# Computed elastic constant C44, mean nearest-neighbour distance and elastic constant C33 of crystals that contain arsenic

For 14 crystals that contain arsenic, we calculated the elastic constant C44, mean nearest-neighbour distance and elastic constant C33 with PET-OMat-S, using UPET. The results are collected in the table.

```
crystal,structure,C44 (GPa),mean nearest-neighbour distance (Å),C33 (GPa)
In4B4AsP3N4,P3m1,49,1.830,317.4
Ga6AsN5,P31m,73,2.017,288.4
AlB3As2P2,R3m,56,2.062,244.2
Al5AsP4,R3m,40,2.392,157.8
Al3AsP2,P3m1,39,2.399,153.4
LiBeAs,P4/nmm,40,2.435,103.8
Ga6BSb4As3,R3m,30,2.475,118.0
Al2InAs2P,I-4m2,45,2.480,93.8
AlGa4Sb2As3,R3m,29,2.539,109.7
Mg3Pt3As4,P-43m,12,2.574,112.5
Hg4As2S,P4/mmm,8,2.785,100.8
KSnAsCl2,P-6m2,6,2.801,42.9
SrMnBiAs,I4/mmm,16,2.929,22.6
GdYAs2,R-3m,58,2.930,112.5
```

Of all crystals in the table, GdYAs2 has the largest mean nearest-neighbour distance (2.930 Å), and In4B4AsP3N4 has the smallest mean nearest-neighbour distance (1.830 Å). Crystals with a higher elastic constant C33 tend to have a smaller mean nearest-neighbour distance. Not every pair fits. Take GdYAs2 (elastic constant C33 112.5 GPa, mean nearest-neighbour distance 2.930 Å) and Al2InAs2P (elastic constant C33 93.8 GPa, mean nearest-neighbour distance 2.480 Å): GdYAs2 has the higher elastic constant C33, yet its mean nearest-neighbour distance is larger.